**Lattice parameter a and density across crystals of space group P4/nbm that contain oxygen, computed values**

The values in the table are computed ones: the lattice parameter a and density of 7 crystals of space group P4/nbm that contain oxygen, from SevenNet-l3i5 runs in SevenNet.

| crystal | a (Å) | density (g/cm³) |
|---|---|---|
| SiCO4 | 4.728 | 3.99 |
| GeCO4 | 5.028 | 4.93 |
| HfSiO4 | 5.095 | 7.63 |
| SnCO4 | 5.184 | 5.99 |
| LaAl2BiO6 | 5.368 | 7.47 |
| YTaO4 | 5.409 | 7.39 |
| BaRu2PbO6 | 5.687 | 8.17 |

Among these crystals, SiCO4 has the smallest lattice parameter a, 4.728 Å, while BaRu2PbO6 has the largest lattice parameter a, 5.687 Å. Most crystals with a larger lattice parameter a also show a higher density, but this holds as a tendency rather than a rule.

An example that breaks the trend is YTaO4, which has a larger lattice parameter a than HfSiO4 (5.409 Å and 5.095 Å) but a density that is lower (7.39 g/cm³ and 7.63 g/cm³). A clear example of a group trend is SiCO4 4.728 Å, GeCO4 5.028 Å, SnCO4 5.184 Å: one element moves down its group, and with each step the lattice parameter a goes up. The mean lattice parameter a is 4.980 Å among the 3 crystals that contain carbon and 5.390 Å among the rest.